For this table I ran VASP with r2SCAN on 9 crystals that contain cobalt and took their band gap on the k-point mesh and maximum atomic spin moment from the output. The atomic positions and cells were taken from a prior PBE+U relaxation. A gap below 0.1 eV counts as zero. The mean atomic mass I list is simply worked out from the formula of each crystal.

```
crystal,structure,gap on the k-point mesh (eV),mean atomic mass (u),max. spin moment of an atom (μB)
Zn7CdCo2O10,P3m1,0.0,42.4,2.6
KCo2F5,Imma,0.5,31.5,2.8
LaCo7O12,Im-3,0.6,37.2,1.9
CoNiF5,C2/c,0.6,30.4,3.2
NaCoGe2O6,C222,0.8,32.3,3.0
K3Co2F9,P6_3/mmc,0.9,29.0,3.2
NaGa3Co2O8,Pmna,0.9,34.1,3.0
Ba3CoSb2O9,P6_3/mmc,1.5,57.2,2.7
Mn3CoF8,P-4,2.7,31.3,4.6
```

As far as I can see, maximum atomic spin moment tends to drop as mean atomic mass rises in this set. I'd point out Ba3CoSb2O9 and LaCo7O12 as a counterexample. Ba3CoSb2O9 has a mean atomic mass of 57.2 u and LaCo7O12 one of 37.2 u, while their maximum atomic spin moments are 2.7 μB and 1.9 μB, so the maximum atomic spin moment of Ba3CoSb2O9 is larger. Mn3CoF8 comes out on top in maximum atomic spin moment at 4.6 μB, while LaCo7O12 sits at the bottom with 1.9 μB. If I take only the 5 crystals that contain oxygen, the maximum atomic spin moment averages 2.6 μB. The others average 3.5 μB.